For 9 crystals that contain aluminium, the degree of spin polarisation near the Fermi level, density of states near the Fermi level and maximum atomic spin moment were calculated with WC, using FLEUR MaX-R8.1. The results are collected in the table that follows. The geometries were not optimised in these calculations but taken from an earlier relaxation with PBEsol. Mean atomic masses follow from the chemical formulas and are therefore not computed quantities.

| crystal | degree of spin polarisation (%) | mean atomic mass (u) | DOS within 0.2 eV of the Fermi level (states/eV per atom) | max. spin moment of an atom (μB) |
|---|---|---|---|---|
| Al3Fe5 (Cmmm) | 35.47 | 45 | 0.931 | 2.0 |
| AlCo4Ni2Pt (R-3m) | 67.48 | 72 | 1.361 | 1.4 |
| AlCoCu (Imma) | 27.35 | 50 | 0.574 | 1.0 |
| AlCoNiCu (I-4m2) | 62.35 | 52 | 1.215 | 0.7 |
| AlRuBi2O6 (R-3) | 85.80 | 64 | 0.443 | 0.6 |
| Al2CoAg (P4/mmm) | 7.32 | 55 | 0.333 | 0.5 |
| AlCo (NiAs type) | 14.09 | 43 | 0.837 | 0.5 |
| Mn2AlB2 (Cmmm) | 20.70 | 32 | 0.523 | 0.4 |
| Al3CoNiRh (P3m1) | 3.29 | 50 | 0.629 | 0.3 |

Crystals with a larger maximum atomic spin moment tend, on the whole, to have a higher degree of spin polarisation near the Fermi level as well. The tendency does not hold everywhere. For Al3Fe5, the maximum atomic spin moment is 2.0 μB, above the 0.6 μB of AlRuBi2O6, but the degree of spin polarisation near the Fermi level of Al3Fe5, 35.47 %, is lower than that of AlRuBi2O6, 85.80 %. The highest degree of spin polarisation near the Fermi level in the table belongs to AlRuBi2O6 (85.80 %), the lowest to Al3CoNiRh (3.29 %).